# The electron affinity, minimum direct gap and ionisation energy of films with (110) faces

In the table, 9 films with (110) faces appear with their electron affinity, minimum direct gap and ionisation energy. Each value was calculated with PBEsol in CP2K. The calculations started from structures that had been relaxed with r2SCAN.

```
crystal       crystal structure    film  electron affinity (eV)  minimum direct gap (eV)  ionisation energy (eV)
HfO2(110)              I4_1/amd   5.6 Å                    2.80                    3.942                    6.74
TiSnS4(110)                Imma  10.0 Å                    5.53                    0.839                    6.37
TlPbI3(110)                Cmcm   8.7 Å                    3.53                    2.438                    5.95
Li2SiO3(110)             Cmc2_1   9.3 Å                    1.42                    4.348                    5.71
CuSi2N3(110)             Cmc2_1   4.7 Å                    2.81                    2.737                    5.53
CsKF2(110)               P4/mmm   5.7 Å                    0.65                    4.483                    5.14
Zn2CdO3(110)             I4/mmm   9.0 Å                    4.82                    0.847                    5.01
TiNiGe(110)        half-Heusler  11.9 Å                    4.05                    0.197                    4.22
Ca2AuN(110)                Cmcm   3.4 Å                    2.07                    0.707                    2.64
```

Of all entries, CsKF2(110) had the largest minimum direct gap (4.483 eV) and TiNiGe(110) the smallest minimum direct gap (0.197 eV). When the crystals were compared by electron affinity and by minimum direct gap, a larger electron affinity was mostly matched by a smaller minimum direct gap. For TlPbI3(110) compared with Ca2AuN(110), the tendency was reversed. The electron affinity was 3.53 eV against 2.07 eV, while the minimum direct gap was 2.438 eV against 0.707 eV, so TlPbI3(110) had the larger electron affinity and still the larger minimum direct gap. Likewise, TiSnS4(110) did not follow the pattern. Its electron affinity was 5.53 eV, larger than the 4.05 eV of TiNiGe(110), while its minimum direct gap was 0.839 eV and thus larger than the 0.197 eV found for TiNiGe(110).